## Films with (100) faces that contain ruthenium: work function and density of states near the Fermi level

Listed here are 17 films with (100) faces that contain ruthenium together with their work function and density of states near the Fermi level, each obtained from a PBE calculation in CP2K. Before these calculations, the structures were relaxed with PBEsol.

```json
[
  {"crystal": "RuO2(100)", "crystal structure": "rutile", "film": "11.2 Å", "work function (eV)": 5.65, "DOS within 0.2 eV of the Fermi level (states/eV per atom)": 0.59},
  {"crystal": "RuWO4(100)", "crystal structure": "Cmmm", "film": "10.1 Å", "work function (eV)": 5.54, "DOS within 0.2 eV of the Fermi level (states/eV per atom)": 0.59},
  {"crystal": "Ni3Ru(100)", "crystal structure": "Pmmn", "film": "8.2 Å", "work function (eV)": 5.14, "DOS within 0.2 eV of the Fermi level (states/eV per atom)": 1.71},
  {"crystal": "RuB2(100)", "crystal structure": "Pmmn", "film": "11.4 Å", "work function (eV)": 5.07, "DOS within 0.2 eV of the Fermi level (states/eV per atom)": 0.26},
  {"crystal": "Ir6Ru(100)", "crystal structure": "C2/m", "film": "4.2 Å", "work function (eV)": 5.03, "DOS within 0.2 eV of the Fermi level (states/eV per atom)": 1.67},
  {"crystal": "NbRuO4(100)", "crystal structure": "Cmmm", "film": "13.0 Å", "work function (eV)": 5.00, "DOS within 0.2 eV of the Fermi level (states/eV per atom)": 0.70},
  {"crystal": "AlCuRu2(100)", "crystal structure": "Pmn2_1", "film": "6.5 Å", "work function (eV)": 4.88, "DOS within 0.2 eV of the Fermi level (states/eV per atom)": 0.84},
  {"crystal": "PtRu3(100)", "crystal structure": "Imm2", "film": "5.4 Å", "work function (eV)": 4.77, "DOS within 0.2 eV of the Fermi level (states/eV per atom)": 1.54},
  {"crystal": "Rh5Ru(100)", "crystal structure": "C2/m", "film": "22.7 Å", "work function (eV)": 4.77, "DOS within 0.2 eV of the Fermi level (states/eV per atom)": 1.14},
  {"crystal": "SrRuO3(100)", "crystal structure": "Pnma", "film": "11.0 Å", "work function (eV)": 4.61, "DOS within 0.2 eV of the Fermi level (states/eV per atom)": 0.96},
  {"crystal": "YRu2Si2(100)", "crystal structure": "I4/mmm", "film": "6.2 Å", "work function (eV)": 4.45, "DOS within 0.2 eV of the Fermi level (states/eV per atom)": 0.66},
  {"crystal": "Ni7RuSi4(100)", "crystal structure": "C2/m", "film": "15.2 Å", "work function (eV)": 4.35, "DOS within 0.2 eV of the Fermi level (states/eV per atom)": 0.55},
  {"crystal": "Al4CuRu(100)", "crystal structure": "I422", "film": "11.9 Å", "work function (eV)": 4.24, "DOS within 0.2 eV of the Fermi level (states/eV per atom)": 0.51},
  {"crystal": "AlCoRu(100)", "crystal structure": "I4mm", "film": "7.1 Å", "work function (eV)": 4.22, "DOS within 0.2 eV of the Fermi level (states/eV per atom)": 0.93},
  {"crystal": "Al3NiRu(100)", "crystal structure": "I4mm", "film": "6.1 Å", "work function (eV)": 4.10, "DOS within 0.2 eV of the Fermi level (states/eV per atom)": 0.50},
  {"crystal": "SrRu2As2(100)", "crystal structure": "I4/mmm", "film": "8.3 Å", "work function (eV)": 4.05, "DOS within 0.2 eV of the Fermi level (states/eV per atom)": 0.82},
  {"crystal": "LaRu2As2(100)", "crystal structure": "I4/mmm", "film": "8.4 Å", "work function (eV)": 4.02, "DOS within 0.2 eV of the Fermi level (states/eV per atom)": 0.69}
]
```

Of all entries, RuB2(100) has the lowest density of states near the Fermi level at 0.26 states/eV per atom, and Ni3Ru(100) the highest at 1.71 states/eV per atom. In this table, the density of states near the Fermi level and the work function show no clear relation to each other.